## The electron affinity, ionisation energy, surface energy and band gap of films that contain tellurium

The table below lists the electron affinity, ionisation energy, surface energy and band gap of 12 films that contain tellurium, all calculated with r2SCAN in VASP 6.6.1.

| crystal | crystal structure | film | electron affinity (eV) | ionisation energy (eV) | surface energy (J/m²) | band gap (eV) |
|---|---|---|---|---|---|---|
| RuTe2(001) | Pa-3 | 12.8 Å | 4.5 | 5.038 | 0.89 | 0.55 |
| TlAgTe(010) | Pnma | 4.8 Å | 3.2 | 3.901 | 0.26 | 0.70 |
| GeTe(11-20) | R3m | 8.4 Å | 4.1 | 4.890 | 0.26 | 0.81 |
| HgCdTe2(110) | Pmc2_1 | 8.0 Å | 4.0 | 5.336 | 0.17 | 1.33 |
| ZnHg2TeS2(100) | Imm2 | 6.4 Å | 4.2 | 5.745 | 0.28 | 1.52 |
| Ag4TeSe(010) | Pc | 4.3 Å | 3.7 | 5.244 | 0.33 | 1.57 |
| ZnCd4Te5(11-20) | R3m | 9.1 Å | 3.6 | 5.555 | 0.25 | 1.90 |
| MgZnCd3Te5(11-20) | R3m | 6.8 Å | 3.5 | 5.585 | 0.31 | 2.12 |
| ZnCd2Te3(100) | Imm2 | 4.5 Å | 3.1 | 5.618 | 0.23 | 2.49 |
| K2Te(111) | antifluorite | 9.5 Å | 1.1 | 3.643 | 0.16 | 2.55 |
| MgTe(10-10) | wurtzite | 11.9 Å | 3.0 | 6.070 | 0.35 | 3.08 |
| MgZnTe2(11-20) | R3m | 4.4 Å | 2.8 | 5.936 | 0.28 | 3.15 |

As a general trend, a crystal with a larger band gap tends to have a smaller electron affinity. Compare ZnHg2TeS2(100) with TlAgTe(010). The band gap is 1.52 eV for ZnHg2TeS2(100) and 0.70 eV for TlAgTe(010), so ZnHg2TeS2(100) has the larger band gap, but its electron affinity is larger: 4.2 eV against 3.2 eV. For the electron affinity, the extremes are RuTe2(001) (4.5 eV) and K2Te(111) (1.1 eV), the former being the largest and the latter the smallest.